**Computed band gaps of crystals of space group I-4 that contain sulfur**

Here you will find calculated values of the band gaps for 17 crystals of space group I-4 that contain sulfur. The calculations were done with LDA in GPAW 26.7.0. The crystal structures had been relaxed with r2SCAN before these calculations were made. Please keep in mind that the mean atomic mass follows from the formula alone and did not come out of the calculations.

```
crystal     band gap (eV)  mean atomic mass (u)
InAsS4               1.77                    53
AlAg2BS4             1.84                    48
MgZn4S5              2.15                    45
TiZnCuAgS4           0.57                    52
InCu2BS4             1.11                    48
ZnCuAgSiS4           0.99                    49
BPS4                 2.41                    28
ZnCuAgSnS4           0.00                    60
Al4SeC2S             1.41                    30
ZnCuAgGeS4           0.27                    55
AlAsS4               1.52                    38
ZnCu2GeS4            0.56                    49
GaCuHg2S4            0.00                    83
NiCu2SnS4            0.00                    54
ZnGa2S4              2.20                    48
MgCu4S5              0.00                    44
InTlAg2S4            0.00                    83
```

The band gap and the mean atomic mass tend to run in opposite directions here: a larger band gap usually comes with a lower mean atomic mass. Not every pair follows the trend. InAsS4, whose band gap is larger than that of MgCu4S5 (1.77 eV versus 0.00 eV), has a mean atomic mass of 53 u, which is higher than the 44 u found for MgCu4S5. ZnGa2S4 and Al4SeC2S also go against the tendency. Of the two, ZnGa2S4 has the larger band gap (2.20 eV versus 1.41 eV), and still its mean atomic mass is higher, with 48 u for ZnGa2S4 against 30 u for Al4SeC2S. The 9 crystals that contain copper have a mean band gap of 0.39 eV, and the others one of 1.66 eV. Measured band gaps are usually larger than those calculated with LDA. These results do not tell whether every crystal listed can actually be made. Some are known only from calculations.